Debye temperature, density and volume per atom for a set of crystals that contain chlorine

SIESTA calculations at the PBE+D3(BJ) level gave the Debye temperature, density and volume per atom of 8 crystals that contain chlorine shown in the table.

| crystal | structure | elastic Debye temperature (K) | density (g/cm³) | volume per atom (Å³) |
|---|---|---|---|---|
| LiAgCl2 | R-3m | 230 | 4.108 | 18.76 |
| Mg2PCl | R3m | 272 | 1.913 | 24.96 |
| Mg2AsCl | R3m | 208 | 2.532 | 26.07 |
| Cs2CdCl2F2 | I4/mmm | 165 | 3.973 | 29.09 |
| KCl | rock salt | 248 | 2.007 | 30.84 |
| KSr2AsCl2 | P-6m2 | 222 | 3.204 | 31.11 |
| Cs2CdCl4 | I4/mmm | 155 | 3.667 | 33.64 |
| CsSnI2Cl | Pmmm | 130 | 4.313 | 41.64 |

The highest Debye temperature in the table is that of Mg2PCl, 272 K, and the lowest is that of CsSnI2Cl, 130 K. There is a tendency for the density to be lower in crystals whose Debye temperature is higher. The trend is broken by LiAgCl2 and Mg2AsCl. With 230 K, LiAgCl2 has a higher Debye temperature than Mg2AsCl with 208 K, but the density of LiAgCl2 (4.108 g/cm³) is higher than that of Mg2AsCl (2.532 g/cm³). For the 3 crystals that contain caesium, the mean Debye temperature is 150 K. The rest have a mean of 236 K.